The table lists the distance to the site's neighbours and change in volume per atom of 17 tin-doped crystals that contain arsenic, calculated with PBEsol in the unnamed plane-wave code.

```
crystal        crystal structure                      defect  mean distance to neighbours (Å)  change in volume (%)
Ga2SbAs                      R3m  Sn-doped, cell of 32 atoms                            2.576                −0.214
In2SbAs                     P3m1  Sn-doped, cell of 36 atoms                            2.753                −0.088
Al4As3P                     Amm2  Sn-doped, cell of 64 atoms                            2.591                 0.561
InAs                    wurtzite  Sn-doped, cell of 36 atoms                            2.664                 0.578
In4BSb3As2                   R3m  Sn-doped, cell of 30 atoms                            2.797                 0.635
GaAl3As4                    Amm2  Sn-doped, cell of 64 atoms                            2.619                 0.809
AlGaIn2As2P2                  Cm  Sn-doped, cell of 32 atoms                            2.584                 0.908
Al2GaIn2As5                  R3m  Sn-doped, cell of 30 atoms                            2.632                 0.965
In4AsP3                       Cm  Sn-doped, cell of 32 atoms                            2.601                 1.055
GaAs                        Pa-3  Sn-doped, cell of 64 atoms                            2.642                 1.141
In7As4P3                      R3  Sn-doped, cell of 28 atoms                            2.734                 1.330
Al2Ga2InAs5                  R3m  Sn-doped, cell of 40 atoms                            2.613                 1.389
Al4Ga4As5P3                   Pm  Sn-doped, cell of 32 atoms                            2.590                 1.893
Al3Ga2As5                    R3m  Sn-doped, cell of 30 atoms                            2.647                 2.373
Al4Ga2Sb3As2P                 Pm  Sn-doped, cell of 24 atoms                            2.713                 2.399
Al2Ga4As5N                    Pm  Sn-doped, cell of 24 atoms                            2.566                 2.405
Ga3In2As5                  I-4m2  Sn-doped, cell of 30 atoms                            2.657                 2.509
```

The largest change in volume per atom belongs to Sn-doped Ga3In2As5 and the smallest change in volume per atom to Sn-doped Ga2SbAs. Sorting by change in volume per atom leaves the distance to the site's neighbours without a recognizable pattern. The mean change in volume per atom is 1.507 % for the 11 crystals that contain gallium and 0.678 % for all others.